For 12 films that contain gallium, the electron affinity, band gap and ionisation energy were calculated with HSE06@PBE using GPAW, and the results are given below. Before these calculations, all structures had been relaxed with PBEsol.

```
crystal,crystal structure,film,electron affinity (eV),band gap (eV),ionisation energy (eV)
GaAlN2(110),P4/mmm,4.1 Å,3.0,2.122,5.2
Ga5SbAs4(100),Imm2,8.2 Å,3.7,1.493,5.2
GaInAsP(010),Pm,14.2 Å,3.8,1.601,5.4
AlGa4As5(100),Imm2,8.1 Å,3.8,1.636,5.4
AlGa3SbAs3(010),Cm,4.1 Å,3.4,2.126,5.5
AlGa4InAs2P4(010),Cm,17.8 Å,4.1,1.422,5.6
AlGa2SbAs2(100),Pmn2_1,4.1 Å,3.4,2.183,5.6
GaIn2P3(100),Imm2,8.1 Å,3.7,1.978,5.7
Ga2Se3(0001),P6_122,12.8 Å,4.4,1.967,6.3
GaN(10-10),wurtzite,13.8 Å,3.7,2.876,6.5
LiGaO2(11-20),R-3m,7.3 Å,3.0,4.115,7.1
GaInO3(11-20),R3c,10.5 Å,5.3,2.987,8.3
```

The ionisation energy generally follows the band gap: a larger band gap mostly comes with a higher ionisation energy. The tendency does not hold for GaAlN2(110) and AlGa4InAs2P4(010). With 2.122 eV against 1.422 eV, GaAlN2(110) leads in band gap, while its ionisation energy of 5.2 eV is lower than the 5.6 eV of AlGa4InAs2P4(010). For the 6 crystals that contain arsenic, the mean ionisation energy comes to 5.5 eV. The remaining crystals average 6.5 eV.